**Survey of band gaps across crystals with the wurtzite structure**

For 11 crystals with the wurtzite structure, the band gaps were calculated with PW91 using Elk, and the results are collected in the table below. Structural relaxation was carried out separately, with PBE, before the present calculations were run. The mean atomic mass is not a calculated result but follows directly from the chemical formula.

| crystal | mean atomic mass (u) | band gap (eV) |
|---|---|---|
| TaAs | 128 | 0.000 |
| InSb | 118 | 0.000 |
| HgS | 116 | 0.000 |
| GeSn | 96 | 0.000 |
| CdS | 72 | 1.070 |
| InN | 64 | 0.000 |
| ZnS | 49 | 2.043 |
| GaN | 42 | 1.719 |
| MgS | 28 | 3.372 |
| AlN | 20 | 4.071 |
| BN | 12 | 5.268 |

Along the series BN 5.268 eV, AlN 4.071 eV, GaN 1.719 eV, InN 0.000 eV, in which a single element is replaced by the one below it in the same group, the band gap falls at every step. The band gap and the mean atomic mass broadly move in opposite directions: entries whose band gap is larger mostly have a mean atomic mass that is lower. An exception is CdS compared with InN: although the band gap of CdS is larger (1.070 eV against 0.000 eV), its mean atomic mass is higher (72 u against 64 u). If the table is divided according to whether the crystals contain nitrogen, the 4 that do have a mean band gap of 2.764 eV and the rest 0.926 eV.